The table lists the shear modulus, band gap and elastic constant C44 of 8 crystals of three elements, calculated with LDA in GPAW 26.7.0. The mean atomic mass requires no calculation, since it is fixed by the chemical formula.

| crystal | structure | shear modulus (GPa) | mean atomic mass (u) | band gap (eV) | C44 (GPa) |
|---|---|---|---|---|---|
| B2PN | P3m1 | 197.3 | 17 | 0.00 | 173.60 |
| NbCo2Rh | P4/mmm | 155.9 | 78 | 0.00 | 197.00 |
| SiSn3O8 | R-3 | 127.0 | 43 | 1.70 | 106.67 |
| AlGa3P4 | P-43m | 51.4 | 45 | 1.47 | 65.70 |
| NaLi2P | Heusler | 33.1 | 17 | 1.30 | 38.41 |
| MgCdS2 | P3m1 | 18.4 | 50 | 1.86 | 16.30 |
| LiGaSe2 | I-42d | 17.7 | 59 | 2.13 | 27.17 |
| MgHgSe2 | P-4m2 | 14.9 | 96 | 0.59 | 21.57 |

Across the table, elastic constant C44 and shear modulus tend to increase together: crystals with a higher elastic constant C44 mostly have a higher shear modulus. Comparing NbCo2Rh with B2PN gives a counterexample. The elastic constant C44 of NbCo2Rh (197.00 GPa) exceeds that of B2PN (173.60 GPa), while the shear modulus of NbCo2Rh (155.9 GPa) is lower than that of B2PN (197.3 GPa). The shear modulus of B2PN, 197.3 GPa, is the highest shear modulus in the set. At the other end lies MgHgSe2, with 14.9 GPa.